We calculated the density of states near the Fermi level and maximum shift of a host atom of 16 point defects in crystals that contain germanium with r2SCAN, using the unnamed plane-wave code, and collected the results in the table.

```
crystal      crystal structure                                                       defect  DOS within 0.4 eV of the Fermi level (states/eV per atom)  max. shift of a host atom (Å)
Sc4Co7Ge6                Im-3m            Sc-on-Co antisite (6-fold site), cell of 34 atoms                                                      0.615                          0.127
Si4Ge3Sn                  P3m1                  Si vacancy (next to 4 Si), cell of 31 atoms                                                      0.124                          0.368
Si4GeC                    P3m1                             F interstitial, cell of 25 atoms                                                      0.155                          0.989
SiGeSn2                   P3m1  Sn-on-Ge antisite (next to 1 Ge and 3 Sn), cell of 32 atoms                                                      0.113                          0.121
PdGe                      Pnma                                 Ge vacancy, cell of 31 atoms                                                      0.282                          0.106
Ge7Sn                     Amm2                   Ge vacancy (site 3 of 5), cell of 31 atoms                                                      0.144                          2.185
Ta4GeC3                  P-43m                                  C vacancy, cell of 63 atoms                                                      0.427                          0.102
W4Si5Ge3                  Amm2          W vacancy (next to 1 Ge and 9 Si), cell of 23 atoms                                                      0.204                          0.058
RhGe                     P2_13                          Ge-on-Rh antisite, cell of 32 atoms                                                      0.358                          0.202
Ti3Co3SiGe2                P-6         Ge vacancy (next to 6 Co and 3 Ti), cell of 26 atoms                                                      0.723                          0.554
Si4GeC2                    R3m                   Si vacancy (site 6 of 8), cell of 41 atoms                                                      0.164                          0.394
ThRu2Ge2                I4/mmm                          Ru-on-Th antisite, cell of 25 atoms                                                      0.468                          0.167
Pt2SiGe                     Pm                            Si interstitial, cell of 33 atoms                                                      0.294                          1.567
Si9GeC2                     Cm                    C vacancy (site 1 of 2), cell of 23 atoms                                                      0.124                          1.814
Si6GeSnC6                  R3m                   Si vacancy (site 3 of 6), cell of 41 atoms                                                      0.168                          0.439
BaSrRh4Ge4                C2/m                            Rh interstitial, cell of 31 atoms                                                      0.322                          0.513
```

The highest density of states near the Fermi level in the table belongs to the Ge vacancy in Ti3Co3SiGe2 (0.723 states/eV per atom), the lowest to the Sn-on-Ge antisite in SiGeSn2 (0.113 states/eV per atom). Compare the maximum shift of a host atom and density of states near the Fermi level columns: no clear pattern links them. Averaged over the 4 crystals that contain tin, the density of states near the Fermi level is 0.137 states/eV per atom. The remaining crystals average 0.345 states/eV per atom.